**Results for crystals that contain palladium: formation energy, volume per atom, maximum zone-centre phonon frequency without LO shift and minimum optical phonon frequency**

For 9 crystals that contain palladium, the table lists formation energy, volume per atom, maximum zone-centre phonon frequency without LO shift and minimum optical phonon frequency. These are calculated values, obtained with MACE-MPA-0 in MACE.

| crystal | formation energy (eV/atom) | volume per atom (Å³) | max. phonon at Γ, no LO shift (cm⁻¹) | min. optical phonon at Γ (cm⁻¹) |
|---|---|---|---|---|
| PdPtTe2 (P-3m1) | -0.3244 | 22.53 | 138.8 | 38 |
| Fe3Pd2Re3 (Amm2) | 0.1225 | 13.78 | 196.6 | 81 |
| NiCu4PdSn2 (Pmm2) | -0.1250 | 14.45 | 198.7 | 79 |
| Ni4CuPdSn2 (R-3m) | -0.1878 | 13.74 | 201.7 | 72 |
| Fe2PdPt (C2/m) | -0.0662 | 14.16 | 217.4 | 100 |
| Fe7CoNi5Pd (P4mm) | -0.0170 | 11.83 | 242.9 | 44 |
| Co2Pd (CdI2 type) | 0.0814 | 12.65 | 251.4 | 96 |
| Co4Ni5Pd (P4/m) | 0.0989 | 11.59 | 267.9 | 35 |
| NiPdSi4 (P4/mmm) | -0.2557 | 14.98 | 304.2 | 46 |

Of all the crystals here, Fe3Pd2Re3 has the highest formation energy (0.1225 eV/atom) and PdPtTe2 the lowest (-0.3244 eV/atom). There is a general tendency for the formation energy to be lower where the volume per atom is larger. Fe3Pd2Re3 has a larger volume per atom than Fe7CoNi5Pd (13.78 Å³ against 11.83 Å³), but its formation energy, 0.1225 eV/atom, is higher than that of Fe7CoNi5Pd, -0.0170 eV/atom. Compare Fe3Pd2Re3 and Ni4CuPdSn2: nearly equal in volume per atom (13.78 Å³, 13.74 Å³), yet clearly apart in formation energy (0.1225 eV/atom, -0.1878 eV/atom). The 3 crystals that contain cobalt have a mean formation energy of 0.0544 eV/atom, compared with -0.1394 eV/atom for the rest.